The table below lists the work function, density of states near the Fermi level and surface energy of 8 films that contain hafnium. All values were calculated with PBE in CP2K.

<table>
<tr><th>crystal</th><th>crystal structure</th><th>film</th><th>work function (eV)</th><th>DOS within 0.2 eV of the Fermi level (states/eV per atom)</th><th>surface energy (J/m²)</th></tr>
<tr><td>Hf2Ta3C5(110)</td><td>I4/mmm</td><td>9.1 Å</td><td>3.7</td><td>0.23</td><td>1.577</td></tr>
<tr><td>HfTi2N3(001)</td><td>Immm</td><td>9.2 Å</td><td>3.2</td><td>0.36</td><td>2.591</td></tr>
<tr><td>Zr2HfN3(001)</td><td>Immm</td><td>19.4 Å</td><td>2.7</td><td>0.40</td><td>2.552</td></tr>
<tr><td>HfSi(11-20)</td><td>NiAs type</td><td>9.3 Å</td><td>4.5</td><td>0.49</td><td>1.702</td></tr>
<tr><td>HfVN2(001)</td><td>Pmmn</td><td>15.3 Å</td><td>3.5</td><td>0.51</td><td>2.433</td></tr>
<tr><td>ZrHfCN(11-20)</td><td>P3m1</td><td>6.4 Å</td><td>3.4</td><td>0.51</td><td>2.773</td></tr>
<tr><td>Hf4CN(100)</td><td>Cmmm</td><td>15.2 Å</td><td>3.7</td><td>0.57</td><td>2.528</td></tr>
<tr><td>ZrHf3(11-20)</td><td>P-6m2</td><td>4.8 Å</td><td>3.4</td><td>1.13</td><td>1.788</td></tr>
</table>

The surface energy and the work function tended to move in opposite directions: where the surface energy was higher, the work function was usually smaller. This did not hold for ZrHfCN(11-20) and Zr2HfN3(001). The surface energy of ZrHfCN(11-20), 2.773 J/m², exceeded that of Zr2HfN3(001), 2.552 J/m², but the work function of ZrHfCN(11-20) was larger, at 3.4 eV against 2.7 eV.